Summary: lattice parameter a and density of crystals of space group P4mm that contain oxygen

I calculated the lattice parameter a and density of 15 crystals of space group P4mm that contain oxygen with rev-vdW-DF2, using VASP, and the values are collected below.

| crystal | a (Å) | density (g/cm³) |
|---|---|---|
| AlBiO3 | 3.64 | 7.918 |
| GaInO2 | 3.72 | 5.518 |
| ZnGeSn2O4 | 3.82 | 5.418 |
| Zn2CdSn3O6 | 3.96 | 5.593 |
| V2TeI2O | 3.87 | 6.130 |
| CdCuSn2O4 | 3.90 | 6.064 |
| MgTiO3 | 3.70 | 3.203 |
| MgZn2Sn3O6 | 3.93 | 4.841 |
| GaTlO2 | 3.77 | 6.966 |
| Cu3Sn5O8 | 3.83 | 5.730 |
| Mg2ZnCdO4 | 3.92 | 5.082 |
| MgHfO3 | 3.97 | 6.098 |
| ZrTi2Pb3O9 | 3.98 | 7.901 |
| MgZrO3 | 3.94 | 3.836 |
| CaZnSn2O4 | 3.97 | 5.540 |

The lattice parameter a and the density do not appear to be related in any clear way here.